We calculated the band gap, effective hole mass and formation energy of 12 crystals of space group Cm with PBE+D3(BJ) as implemented in SIESTA, and the table that follows reports the values obtained. The column giving the mean atomic mass is determined by the formula of each crystal rather than by the calculations.

```
crystal       mean atomic mass (u)  band gap (eV)  hole mass (mₑ)  formation energy (eV/atom)
Si2SeS3                       38.6            2.3            1.51                       -0.65
Sn3Se2S4                      71.4            0.9            1.06                       -0.49
MgZn6CdO8                     41.1            0.9            0.55                       -1.56
Al2GaIn3N6                    46.0            1.0            0.39                       -0.64
Al7SbAs2P4                    41.7            0.7            0.35                       -0.45
Al5Ga3SbP7                    42.7            0.5            0.29                       -0.42
Al2GaInTeSe3                  75.4            1.0            0.29                       -0.53
AlGa7SbP7                     53.4            0.4            0.25                       -0.34
ZnIn2TeSe3                    94.2            0.6            0.19                       -0.49
ZnIn2Te3Se                   108.1            0.6            0.17                       -0.35
GaIn2Se3                      89.4            0.4            0.14                       -0.53
Ga5InAs5P                     72.4            0.3            0.07                       -0.28
```

A general tendency emerges from the data, in that a larger effective hole mass is usually found in crystals with a larger band gap. Not all crystals follow the trend, as Al2GaIn3N6 and Sn3Se2S4 show. The band gap is larger for Al2GaIn3N6 (1.0 eV versus 0.9 eV), but the effective hole mass of Al2GaIn3N6, 0.39 mₑ, is smaller than that of Sn3Se2S4, 1.06 mₑ. In the results for Al2GaInTeSe3 and MgZn6CdO8, the expected ordering is broken once more, as the effective hole mass of Al2GaInTeSe3, 0.29 mₑ, is smaller than the 0.55 mₑ of MgZn6CdO8, even though Al2GaInTeSe3 has the larger band gap, with 1.0 eV compared with 0.9 eV.